### Calculated formation energy, density and volume per atom of crystals that contain lithium

For 8 crystals that contain lithium, the formation energy, density and volume per atom were calculated with r2SCAN in the unnamed plane-wave code. The values are collected in the following table.

\begin{tabular}{lrrr}
\hline
crystal & formation energy (eV/atom) & density (g/cm³) & volume per atom (Å³) \\
\hline
LiPbAs (P4\_2/mmc) & -0.275 & 5.70 & 28.09 \\
Li2AgSb (F-43m) & -0.506 & 5.59 & 18.10 \\
Li2Al3AgTe6 (P31m) & -0.569 & 5.00 & 26.82 \\
CaLiPb (P-6m2) & -0.602 & 5.45 & 25.80 \\
LiTi4CuS8 (F-43m) & -1.490 & 3.40 & 18.09 \\
Li2TiF6 (P4\_2/mnm) & -3.510 & 3.08 & 10.54 \\
CaLiSn (P-6m2) & -0.642 & 3.66 & 25.04 \\
LiTiPt2 (Heusler) & -0.886 & 12.91 & 14.31 \\
\hline
\end{tabular}

- For most pairs of crystals, the one with the larger volume per atom also has the higher formation energy.
- The comparison of CaLiPb with Li2AgSb departs from the trend: the volume per atom is 25.80 Å³ for CaLiPb and 18.10 Å³ for Li2AgSb, but the formation energy is -0.602 eV/atom and -0.506 eV/atom, so CaLiPb has the lower value.
- Of the crystals in the table, 3 contain titanium. Their mean formation energy is -1.962 eV/atom, against -0.519 eV/atom for the others.